**Comparing point defects in crystals that contain lithium by maximum atomic spin moment and gap between filled and empty levels**

This page gives calculated maximum atomic spin moment and gap between filled and empty levels for 16 point defects in crystals that contain lithium. The calculations were done in VASP at the r2SCAN level.

| crystal | crystal structure | defect | max. spin moment of an atom (μB) | gap between filled and empty levels (eV) |
|---|---|---|---|---|
| Li6PBrO5 | F-43m | Br vacancy, cell of 51 atoms | 0.01 | 1.06 |
| Li3Bi | Fm-3m | Bi vacancy, cell of 31 atoms | 0.02 | 0.00 |
| NaLiNb2O6 | R3 | Li vacancy, cell of 39 atoms | 0.09 | 0.00 |
| Na2LiRh3O6 | C2/m | Na vacancy, cell of 35 atoms | 0.10 | 0.00 |
| LiTaO3 | R3c | 25% Te | 0.21 | 0.00 |
| LiGe2N3 | Cmc2_1 | Sb-doped, cell of 36 atoms | 0.23 | 0.30 |
| Li2PNO2 | Cmc2_1 | 12.5% C | 0.39 | 1.87 |
| Li7NbO6 | R3 | Li vacancy (site 2 of 3), cell of 27 atoms | 0.47 | 0.34 |
| Li3NbS4 | P-43m | Cl-doped, cell of 32 atoms | 0.65 | 0.00 |
| LiO | P6_3/mmc | F-doped, cell of 32 atoms | 0.66 | 0.72 |
| LiSiBO4 | I-4 | Ni-doped, cell of 35 atoms | 1.98 | 1.68 |
| LiLa2FeO6 | R-3 | Sc-doped, cell of 40 atoms | 2.54 | 1.20 |
| LiCr3O8 | Pnnm | Mg-doped, cell of 48 atoms | 2.76 | 0.00 |
| Li2MnN2 | P-3m1 | 12.5% C | 2.97 | 0.00 |
| LiCrO2 | R-3m | F-doped, cell of 28 atoms | 3.15 | 0.37 |
| Li4Nb3Mn3Te2O16 | Cm | Li vacancy (site 1 of 4), cell of 27 atoms | 4.48 | 0.79 |

In terms of maximum atomic spin moment, the Br vacancy in Li6PBrO5 sits at the low end with 0.01 μB and the Li vacancy in Li4Nb3Mn3Te2O16 at the high end with 4.48 μB. For these crystals, knowing the gap between filled and empty levels tells you little about the maximum atomic spin moment.